### Calculated shear modulus, static permittivity and bulk modulus of crystals of four elements

This table collects our PBEsol results for the shear modulus, static permittivity and bulk modulus of 17 crystals of four elements. We run all calculations in the unnamed plane-wave code.

| crystal | structure | shear modulus (GPa) | static relative permittivity | bulk modulus (GPa) |
|---|---|---|---|---|
| ZrTi2Pb3O9 | Pmm2 | 41.98 | 108.60 | 99 |
| ZrGePb2O6 | Amm2 | 41.47 | 56.58 | 103 |
| Ba2TiPbO6 | Fm-3m | 85.28 | 49.61 | 148 |
| Ca2SiGeO6 | Fm-3m | 141.78 | 29.79 | 211 |
| SiGe4SnN8 | R3m | 162.02 | 16.78 | 231 |
| La2HSe2F | P-6m2 | 49.25 | 16.31 | 83 |
| Zn4SiSnO8 | F-43m | 47.31 | 15.42 | 176 |
| Zr2HfSi3N8 | Pm | 39.40 | 11.95 | 115 |
| SiGeSnN4 | Pm | 63.06 | 11.28 | 142 |
| Al2Ga3InN6 | P31m | 99.67 | 10.41 | 183 |
| BeAg2GeS4 | I-4 | 24.01 | 10.23 | 76 |
| ScAl3Ga2N6 | Cm | 85.82 | 10.12 | 184 |
| MgZn5Se2S4 | P3m1 | 27.64 | 9.05 | 69 |
| LiAgB2S4 | I-4 | 37.12 | 8.88 | 89 |
| Zn3Be2SeS4 | I-4m2 | 42.38 | 8.52 | 82 |
| Mg2GaAgS4 | I-42m | 19.55 | 7.96 | 64 |
| Ca4BrClF6 | Pm | 20.59 | 7.43 | 44 |

SiGe4SnN8 has the highest bulk modulus in the table, 231 GPa, and Ca4BrClF6 has the lowest bulk modulus, 44 GPa. Sorting the rows by bulk modulus shows that the shear modulus mostly grows along with it, so a higher bulk modulus tends to mean a higher shear modulus.

The tendency does not hold for Zr2HfSi3N8 and La2HSe2F. Although Zr2HfSi3N8 has the higher bulk modulus of the two, 115 GPa against 83 GPa, its shear modulus of 39.40 GPa is lower than the 49.25 GPa of La2HSe2F. For the remaining crystals the mean bulk modulus is 102 GPa, while for the 5 that contain silicon it is 175 GPa.